### Table of bulk modulus, formation energy and Young's modulus for crystals of space group Pmm2

Here you find calculated bulk modulus, formation energy and Young's modulus for 19 crystals of space group Pmm2. The method is PET-OMat-S, and the program is UPET 0.3.1.

| crystal | bulk modulus (GPa) | formation energy (eV/atom) | Young's modulus (GPa) |
|---|---|---|---|
| Pd2PtRuSi8 | 137 | -0.3171 | 27.81 |
| Zn3Ag3Ge2 | 74 | 0.0818 | 33.12 |
| In8Sb3As5 | 43 | -0.1734 | 55.07 |
| CaMgAsCl | 36 | -1.3053 | 56.64 |
| Al2In4As3P3 | 60 | -0.3201 | 81.97 |
| Al2SbAs | 56 | -0.2882 | 83.40 |
| Ga4SbAs3 | 54 | -0.2673 | 87.14 |
| AlGa3SbAs3 | 56 | -0.3031 | 89.13 |
| Al8BiAs7 | 62 | -0.3825 | 92.92 |
| PtIr2RuSi8 | 175 | -0.4552 | 100.59 |
| Al5GaAs5P | 68 | -0.4771 | 101.85 |
| Nb3AlAgMo3 | 169 | 0.0539 | 142.42 |
| Al5NiRh2 | 132 | -0.5923 | 157.26 |
| Fe4Ni2PdPt | 148 | -0.0760 | 188.57 |
| Nb4Zn2Al6AgSi3 | 128 | -0.2738 | 195.04 |
| Mn2CoNi | 137 | 0.0459 | 235.47 |
| Fe2CoPt2Ir3 | 87 | -0.0608 | 253.59 |
| Mn2CrCo | 228 | 0.0296 | 260.32 |
| AgIrWMo | 244 | 0.1980 | 264.34 |

Crystals with a higher Young's modulus tend to have a higher bulk modulus as well. Take AlGa3SbAs3 and Pd2PtRuSi8. The Young's modulus of AlGa3SbAs3 is higher (89.13 GPa vs. 27.81 GPa), but its bulk modulus is lower (56 GPa vs. 137 GPa). This goes against the trend. Fe2CoPt2Ir3 and PtIr2RuSi8 are also an exception. Fe2CoPt2Ir3 has the higher Young's modulus (253.59 GPa against 100.59 GPa). But its bulk modulus is lower: 87 GPa against 175 GPa.

Some of these crystals are known only on paper. These calculations do not tell us which ones can be made.